# Calculated volume per atom, minimum optical phonon frequency and formation energy for crystals of space group P-3m1 that contain silver

Each of the 12 crystals of space group P-3m1 that contain silver in the table was calculated with SevenNet-l3i5 in SevenNet 0.13.0, and the table gives the resulting volume per atom, minimum optical phonon frequency and formation energy.

| crystal | volume per atom (Å³) | min. optical phonon at Γ (cm⁻¹) | formation energy (eV/atom) |
|---|---|---|---|
| Ag3Bi2SbO6 | 15.835 | -195.80 | -0.6162 |
| Co3Ni2Ag | 12.013 | 44.04 | 0.1264 |
| Ag3Bi2SbSe6 | 24.976 | -42.26 | -0.2414 |
| CoAgAs2 | 17.307 | 67.38 | -0.1149 |
| AlAg | 16.979 | 47.99 | -0.0337 |
| Ag3Bi2SbS6 | 22.284 | -58.74 | -0.2025 |
| MnAg2N2 | 12.118 | -70.85 | 0.3008 |
| RbAgCl2 | 28.937 | 36.89 | -1.1671 |
| Ag3Bi2SbTe6 | 29.600 | -31.30 | -0.1413 |
| RbAgBr2 | 32.811 | 25.66 | -1.0726 |
| AlGaAg2O4 | 11.956 | 41.18 | -1.5892 |
| KAgBr2 | 30.681 | 35.98 | -1.0883 |

In this table, minimum optical phonon frequency and volume per atom show no clear relation to each other. Of the crystals in the table, 4 contain antimony. Their mean minimum optical phonon frequency is -82.03 cm⁻¹, against 28.53 cm⁻¹ for the others. The series Ag3Bi2SbO6 -195.80 cm⁻¹, Ag3Bi2SbS6 -58.74 cm⁻¹, Ag3Bi2SbSe6 -42.26 cm⁻¹, Ag3Bi2SbTe6 -31.30 cm⁻¹ differs in a single element, taken from successive rows of one group, and its minimum optical phonon frequency grows with every step. The highest minimum optical phonon frequency in the table belongs to CoAgAs2 (67.38 cm⁻¹), the lowest to Ag3Bi2SbO6 (-195.80 cm⁻¹).

The phonon frequencies are tabulated below. Negative values in the table represent imaginary frequencies, so a structure that shows them is not stable as given. Calculations of this kind do not show whether all of these crystals can be made, and some of them exist only on paper.